## Computed density, formation energy and mean nearest-neighbour distance of crystals of space group Pmm2

This record gives calculated density, formation energy and mean nearest-neighbour distance for 17 crystals of space group Pmm2. The calculations were run in VASP 6.6.1 with LDA.

\begin{tabular}{lrrr}
\hline
crystal & density (g/cm³) & formation energy (eV/atom) & mean nearest-neighbour distance (Å) \\
\hline
Al4AsP3 & 2.8 & -0.57 & 2.367 \\
Ga4AsP3 & 4.6 & -0.38 & 2.346 \\
Si3GeSn4 & 4.9 & 0.12 & 2.554 \\
Al3Ga3Sb4As2 & 4.9 & -0.18 & 2.550 \\
SiGe7 & 5.0 & 0.01 & 2.418 \\
In4AsP3 & 5.1 & -0.21 & 2.536 \\
Zr3GeO8 & 6.2 & -3.32 & 1.951 \\
NbReWSnS8 & 6.3 & -0.64 & 2.426 \\
NaLiTa2O6 & 6.7 & -2.98 & 1.992 \\
GaGe2Sn & 6.9 & 0.14 & 2.741 \\
ZrTiPb2O6 & 8.2 & -2.75 & 2.026 \\
Nb3AlCuMo3 & 8.9 & -0.04 & 2.540 \\
ZrTa3Si4 & 9.7 & -0.36 & 2.628 \\
In2Cu3Ag3 & 10.1 & 0.01 & 2.687 \\
CrWSiN & 10.1 & -0.39 & 2.132 \\
Fe3Co4Ni4Pt & 10.8 & -0.04 & 2.437 \\
Mg3ZnPt3Sn & 10.8 & -0.45 & 2.717 \\
\hline
\end{tabular}

GaGe2Sn came out with the highest formation energy, 0.14 eV/atom. At the other end, Zr3GeO8 gave -3.32 eV/atom. A larger mean nearest-neighbour distance mostly went together with a higher formation energy.

The trend did not hold for Mg3ZnPt3Sn compared with SiGe7. Although Mg3ZnPt3Sn had the larger mean nearest-neighbour distance (2.717 Å versus 2.418 Å), its formation energy (-0.45 eV/atom) was lower than that of SiGe7 (0.01 eV/atom). Down the series Al4AsP3 -0.57 eV/atom, Ga4AsP3 -0.38 eV/atom, In4AsP3 -0.21 eV/atom, only one element changed, and the formation energy went up with each step. Densities obtained with LDA were expected to be slightly high, since the method usually gives slightly smaller volumes than measured.